**Table of maximum atomic spin moment and formation energy across crystals of four elements**

The following table gives calculated maximum atomic spin moment and formation energy for 11 crystals of four elements. The calculations used PBE+U and were carried out in VASP 6.6.1. Whether all of these crystals can be made is not something these calculations show, and a few exist only on paper.

| crystal | structure | max. spin moment of an atom (μB) | formation energy (eV/atom) |
|---|---|---|---|
| NiAg3B2O6 | P2_1/c | 1.8 | -1.475 |
| SrCrI6O18 | R3 | 2.2 | -1.163 |
| Y2TiCoO6 | P2_1/c | 2.6 | -3.328 |
| RbCrSiO4 | Cc | 2.9 | -2.560 |
| Na4Cr3CoO8 | P2/m | 2.9 | -2.082 |
| NaSr2Fe3O6 | Fmmm | 3.7 | -1.991 |
| Li2FeHgF7 | Imma | 4.4 | -2.537 |
| K2MnFeF6 | P2_1/m | 4.7 | -2.924 |
| SrGdMn2O6 | Cmmm | 6.9 | -2.730 |
| Gd4Mn3Ga8Sn8 | P4/mmm | 7.0 | -0.290 |
| EuGd4Si2Ge | I4/mcm | 7.1 | -0.597 |

In this table, formation energy and maximum atomic spin moment show no clear relation to each other. The highest formation energy in the table belongs to Gd4Mn3Ga8Sn8, and the lowest formation energy belongs to Y2TiCoO6.